# Table of mean nearest-neighbour distance and minimum direct gap, films with (110) faces

Calculated values (r2SCAN, VASP 6.6.1) of the mean nearest-neighbour distance and minimum direct gap are tabulated for 10 films with (110) faces.

| crystal | crystal structure | film | mean nearest-neighbour distance (Å) | minimum direct gap (eV) |
|---|---|---|---|---|
| SnTe(110) | rock salt | 4.5 Å | 2.96 | 1.1 |
| Zn2CdO3(110) | I4/mmm | 9.0 Å | 2.12 | 1.4 |
| Cs2PtBr6(110) | Fm-3m | 15.0 Å | 2.77 | 1.6 |
| ZnTe(110) | zinc blende | 12.8 Å | 2.61 | 2.1 |
| AlN(110) | zinc blende | 4.7 Å | 1.82 | 2.7 |
| Cs2SnCl6(110) | Fm-3m | 14.6 Å | 2.71 | 3.2 |
| LiSi2N3(110) | Cmc2_1 | 13.8 Å | 1.75 | 4.4 |
| KCl(110) | CsCl type | 15.9 Å | 3.24 | 5.1 |
| CaBrCl(110) | P2/m | 14.2 Å | 2.75 | 5.2 |
| CsKF2(110) | P4/mmm | 8.6 Å | 2.74 | 5.2 |

Mean nearest-neighbour distance: maximum for KCl(110) (3.24 Å), minimum for LiSi2N3(110) (1.75 Å). No clear relation between the mean nearest-neighbour distance and the minimum direct gap is seen in this table. Cs2PtBr6(110) (mean nearest-neighbour distance 2.77 Å, minimum direct gap 1.6 eV) and CaBrCl(110) (mean nearest-neighbour distance 2.75 Å, minimum direct gap 5.2 eV) match in the one property but not in the other.